### Table of mean nearest-neighbour distance, maximum zone-centre phonon frequency without LO shift and formation energy for crystals that contain aluminium

Here we collect the mean nearest-neighbour distance, maximum zone-centre phonon frequency without LO shift and formation energy of 7 crystals that contain aluminium. The values come from calculations with r2SCAN, run in VASP 6.6.1.

```
crystal	structure	mean nearest-neighbour distance (Å)	max. phonon at Γ, no LO shift (cm⁻¹)	formation energy (eV/atom)
AlAuTe2	P-3m1	2.88	236	-0.110
TiAlCu2	P4/mmm	2.57	292	-0.231
AlGaIn2As4	P-4m2	2.52	361	-0.449
Al2Ga2SbAs3	Pm	2.48	368	-0.453
AlMoN2	P-3m1	2.06	739	-0.880
AlGa2Cu3O6	C2/m	1.88	744	-1.798
KAlC2O6	R-3	1.49	1455	-2.129
```

The formation energy is highest for AlAuTe2, at −0.110 eV/atom. It is lowest for KAlC2O6, at −2.129 eV/atom. If we sort the table by mean nearest-neighbour distance, it is also sorted by formation energy. No crystal is out of place.